Listed below are 11 crystals of space group Pm that contain platinum together with their Poisson's ratio, lattice parameter a, bulk modulus and transverse speed of sound. All values were obtained from SevenNet-l3i5 calculations performed in SevenNet.

| crystal | Poisson's ratio | a (Å) | bulk modulus (GPa) | transverse speed of sound (km/s) |
|---|---|---|---|---|
| CoPd2PtSi4 | 0.38 | 5.515 | 166.1 | 2.22 |
| Ni2PdPtGe4 | 0.38 | 5.567 | 140.4 | 1.91 |
| CoNi2PtSi4 | 0.36 | 5.262 | 165.0 | 2.53 |
| Al7Co4NiPt2 | 0.38 | 6.751 | 187.9 | 2.40 |
| Pd3PtGe4 | 0.40 | 5.827 | 114.8 | 1.55 |
| PdPt2RuSi4 | 0.39 | 5.583 | 158.5 | 2.01 |
| MnAl5Co2NiPt | 0.36 | 6.592 | 180.7 | 2.70 |
| PdPtSiGe | 0.40 | 5.803 | 140.9 | 1.66 |
| Zr4PdPt3Si4 | 0.35 | 6.668 | 174.5 | 2.47 |
| PdPtSi | 0.43 | 6.331 | 187.5 | 1.47 |
| Pd2PtIrSi4 | 0.39 | 5.582 | 163.9 | 1.96 |

In general, a higher Poisson's ratio is accompanied by a lower transverse speed of sound, with some exceptions. The tendency does not hold for PdPt2RuSi4 and Ni2PdPtGe4. Although the Poisson's ratio of PdPt2RuSi4 is higher (0.39 compared with 0.38), its transverse speed of sound, 2.01 km/s, is higher than that of Ni2PdPtGe4, 1.91 km/s. These calculations do not indicate which of the crystals can actually be made. Some of the entries exist only on paper.